The table below lists the band gap and ionisation energy of 19 films that contain phosphorus, all calculated with revPBE in GPAW. Structures used here came from an earlier relaxation with PBEsol.

```
crystal           crystal structure    film  band gap (eV)  ionisation energy (eV)
Ga2InSbP2(11-20)               P3m1   6.1 Å            0.3                    4.78
CdSiP2(11-20)                   R3m   3.9 Å            1.4                    5.50
Ga5As3P2(010)                    Cm   7.9 Å            1.2                    4.96
In2AsP(11-20)                  P3m1   4.2 Å            2.0                    5.23
Ga2AsP(11-20)                  P3m1   3.9 Å            2.0                    5.44
Al3SbAsP(010)                    Cm   8.2 Å            1.1                    5.11
GaP(110)                zinc blende   7.7 Å            1.3                    5.25
In3SbP2(11-20)                 P3m1   6.5 Å            0.5                    4.82
AlGaSbP(11-20)                  R3m   8.2 Å            0.9                    4.94
Al3As2P(010)                     Cc  17.9 Å            1.0                    5.35
Al3Ga2AsP4(010)                  Cm   3.9 Å            2.1                    5.59
GaIn2AsP2(010)                 Imm2   8.2 Å            1.1                    4.93
Al2GaP3(11-20)                 P3m1   9.7 Å            1.0                    5.44
MgCd2AsP(11-20)                P3m1   4.2 Å            1.0                    4.78
Ga2InP3(010)                   Imm2  17.7 Å            0.9                    5.22
Zn2PI(11-20)                    R3m   6.0 Å            2.2                    5.44
AlGa3As2P2(010)                  Cm   7.9 Å            1.2                    5.19
Al2SbP(11-20)                  P3m1   8.2 Å            1.3                    5.04
InBAsP(11-20)                  P3m1   7.4 Å            0.8                    4.66
```

The highest ionisation energy in the table was found for Al3Ga2AsP4(010), at 5.59 eV. The lowest ionisation energy was that of InBAsP(11-20), at 4.66 eV. The table showed a tendency for the band gap to be larger in crystals whose ionisation energy was higher.

Against this tendency, the band gap of Al2GaP3(11-20) (1.0 eV) was smaller than that of Al2SbP(11-20) (1.3 eV), even though Al2GaP3(11-20) had the higher ionisation energy (5.44 eV against 5.04 eV). Another exception was found for Ga2InP3(010) and GaIn2AsP2(010). Ga2InP3(010) showed a higher ionisation energy than GaIn2AsP2(010), 5.22 eV against 4.93 eV, while its band gap was smaller, 0.9 eV against 1.1 eV. Averaged over the 6 crystals that contain indium, the ionisation energy was 4.94 eV, against 5.23 eV for the rest. The band gap of In2AsP(11-20) (2.0 eV) differed clearly from that of Ga2InP3(010) (0.9 eV), even though their ionisation energy was nearly equal (5.23 eV and 5.22 eV).